The mean nearest-neighbour distance and formation energy given here for 8 crystals of space group P-6 were obtained by calculation, with PBEsol as the method and VASP as the code. No calculation is needed for the mean atomic mass, since it follows from the formula alone.

```
crystal      mean nearest-neighbour distance (Å)  formation energy (eV/atom)  mean atomic mass (u)
V3Ga3N8                                   1.7904                     -0.5681                    34
ZrCrN2                                    1.9953                     -1.0556                    43
NbRuN2                                    2.0126                     -0.4870                    55
Zr3Sn3P5N3                                2.2203                     -0.2810                    59
Y6FeCu3                                   2.7745                     -0.0308                    78
Cd3Ag3AsP2                                2.6723                      0.1081                    89
Ir3Mo3SiGe2                               2.4400                     -0.2499                   115
Ta3Ir3SiGe2                               2.5005                     -0.5218                   144
```

As a broad tendency, the crystals with a larger mean nearest-neighbour distance are also the ones with a higher formation energy, though not in every case. One exception is Ta3Ir3SiGe2 compared with Zr3Sn3P5N3. Although the mean nearest-neighbour distance of Ta3Ir3SiGe2 is larger, at 2.5005 Å against 2.2203 Å, its formation energy of -0.5218 eV/atom is lower than the -0.2810 eV/atom of Zr3Sn3P5N3. Of the crystals in the table, Cd3Ag3AsP2 has the highest formation energy, at 0.1081 eV/atom, and ZrCrN2 the lowest formation energy, at -1.0556 eV/atom.